VASP 6.6.1 calculations with r2SCAN gave the density, mean nearest-neighbour distance and formation energy of the 8 crystals that contain cadmium in the table. The mean atomic mass is not a calculated result but follows from the formula.

| crystal | density (g/cm³) | mean nearest-neighbour distance (Å) | mean atomic mass (u) | formation energy (eV/atom) |
|---|---|---|---|---|
| Cd3PbSe4 (Pm-3m) | 7.25 | 2.9099 | 108 | -0.61 |
| Cd2Sn2TeSe2S (Pmm2) | 6.27 | 2.8728 | 97 | -0.45 |
| Cd2Hg2Te3Se (Cm) | 6.66 | 2.7569 | 136 | -0.39 |
| MgCdHg2Se4 (Pmm2) | 6.21 | 2.6208 | 107 | -0.67 |
| Mg4CdS5 (R3m) | 2.65 | 2.4544 | 37 | -1.48 |
| AlCdS2Cl (P2/m) | 3.46 | 2.4438 | 48 | -0.93 |
| CdCu2SnSe2S2 (C2) | 5.27 | 2.3818 | 73 | -0.49 |
| Zn2CdWO6 (Imm2) | 5.74 | 1.9384 | 52 | -1.60 |

The mean nearest-neighbour distance is largest for Cd3PbSe4 (2.9099 Å) and smallest for Zn2CdWO6 (1.9384 Å). In this table, a larger mean nearest-neighbour distance usually comes with a higher density. The tendency fails for Mg4CdS5 compared with Zn2CdWO6. Its mean nearest-neighbour distance is larger (2.4544 Å against 1.9384 Å), but its density is lower (2.65 g/cm³ against 5.74 g/cm³).